Listed below are 11 crystals that contain beryllium with their band gaps, as obtained from PBEsol calculations in GPAW 26.7.0. The calculations used structures previously relaxed with r2SCAN. The mean atomic mass is not a calculated result. It follows from the chemical formula.

<table>
<tr><th>crystal</th><th>structure</th><th>band gap (eV)</th><th>mean atomic mass (u)</th></tr>
<tr><td>BeF2</td><td>P3_121</td><td>8.49</td><td>15.7</td></tr>
<tr><td>Zn2BeSeS2</td><td>P3m1</td><td>1.87</td><td>47.1</td></tr>
<tr><td>BeTeO4</td><td>I-4</td><td>3.02</td><td>33.4</td></tr>
<tr><td>MgBe2As2</td><td>P-3m1</td><td>0.60</td><td>38.4</td></tr>
<tr><td>Be2Ge</td><td>antifluorite</td><td>0.00</td><td>30.2</td></tr>
<tr><td>BeSeO4</td><td>I-4</td><td>4.50</td><td>25.3</td></tr>
<tr><td>BeAg2SnSe4</td><td>I-4</td><td>0.37</td><td>82.4</td></tr>
<tr><td>BeSO4</td><td>I-4</td><td>7.17</td><td>17.5</td></tr>
<tr><td>BeAu2SnS4</td><td>I-4</td><td>0.00</td><td>81.2</td></tr>
<tr><td>Zn3BeS4</td><td>P3m1</td><td>2.48</td><td>41.7</td></tr>
<tr><td>Zn2BeTeS2</td><td>Imm2</td><td>1.40</td><td>55.2</td></tr>
</table>

The values BeSO4 7.17 eV, BeSeO4 4.50 eV, BeTeO4 3.02 eV show a fall in band gap with each step down the group. Where the band gap is larger, the mean atomic mass is mostly lower.

An exception is Zn2BeSeS2: its band gap is larger than that of Be2Ge (1.87 eV against 0.00 eV), but its mean atomic mass is higher (47.1 u against 30.2 u). The 3 crystals that contain oxygen have a mean band gap of 4.90 eV, the remaining ones a mean of 1.90 eV.